Record of mean nearest-neighbour distances for crystals that contain titanium

This entry records the mean nearest-neighbour distances of 16 crystals that contain titanium. The values came from PET-OMat-S calculations run in UPET. Mean atomic mass was not a result of the runs. It was worked out from each formula.

| crystal | mean atomic mass (u) | mean nearest-neighbour distance (Å) |
|---|---|---|
| Ti2TaRu3 (P4/mmm) | 96.65 | 2.6847 |
| HfTi3Si4 (Pmc2_1) | 54.30 | 2.5063 |
| TiTaCo2Si2 (Pmn2_1) | 67.14 | 2.3930 |
| TiSiC2 (P-4m2) | 24.99 | 1.9526 |
| Hf4TiC5 (Immm) | 82.19 | 2.2761 |
| TiTa3Co8 (P3m1) | 88.52 | 2.4826 |
| EuTiO3 (cubic perovskite) | 49.56 | 2.1295 |
| TiCrCN (Cm) | 31.47 | 2.0644 |
| ZrHf2TiO8 (C222) | 52.01 | 2.0189 |
| TiWTe8 (P422) | 125.25 | 2.8514 |
| Ti2W3 (C2/m) | 129.45 | 2.7169 |
| ZrHfTiCN2 (Amm2) | 59.60 | 2.2226 |
| TiN (Cm) | 30.94 | 2.0392 |
| TiTa4Mo (C2/m) | 144.60 | 2.7651 |
| TiCuRuW (P4mm) | 99.08 | 2.6086 |
| Ti4Si3Ge (Fmmm) | 43.54 | 2.6305 |

Crystals with a higher mean atomic mass mostly had a larger mean nearest-neighbour distance as well. Against this tendency, the mean nearest-neighbour distance of Hf4TiC5 (2.2761 Å) was smaller than that of Ti4Si3Ge (2.6305 Å), even though Hf4TiC5 had the higher mean atomic mass (82.19 u against 43.54 u). The mean nearest-neighbour distance was largest for TiWTe8 (2.8514 Å) and smallest for TiSiC2 (1.9526 Å).